## Computed distance to the site's neighbours and substitution energy across bismuth-doped crystals that contain tellurium

The table below lists the distance to the site's neighbours and substitution energy of 7 bismuth-doped crystals that contain tellurium, all calculated with PBE in Quantum ESPRESSO.

| crystal | crystal structure | defect | mean distance to neighbours (Å) | substitution energy (eV) |
|---|---|---|---|---|
| Rb2TeS | P3 | Bi-doped, cell of 36 atoms | 2.5677 | 1.652 |
| MgMn2Te3 | P-3m1 | Bi-doped, cell of 36 atoms | 3.1942 | 0.901 |
| Cd2HgTe2S | P3m1 | Bi-doped, cell of 24 atoms | 2.8650 | 1.106 |
| Cd2TeSe | P3m1 | Bi-doped, cell of 36 atoms | 2.8802 | 1.826 |
| RuTe2 | Pa-3 | Bi-doped, cell of 24 atoms | 2.7861 | 1.169 |
| CdTe | C2 | Bi-doped, −1.5% biaxial strain in the (10-10) plane, cell of 24 atoms | 3.1355 | 1.188 |
| Cd4Te3Se | P3m1 | Bi-doped, cell of 32 atoms | 2.8864 | 1.746 |

The distance to the site's neighbours ranges from 2.5677 Å for Bi-doped Rb2TeS up to 3.1942 Å for Bi-doped MgMn2Te3. We see no clear connection between the distance to the site's neighbours and the substitution energy here. Bi-doped Cd2HgTe2S and Bi-doped Cd4Te3Se are a good example that a similar distance to the site's neighbours does not mean a similar substitution energy: 2.8650 Å and 2.8864 Å, but 1.106 eV and 1.746 eV. For the defect energies, atoms are exchanged with the pure elements, and the defects carry no charge.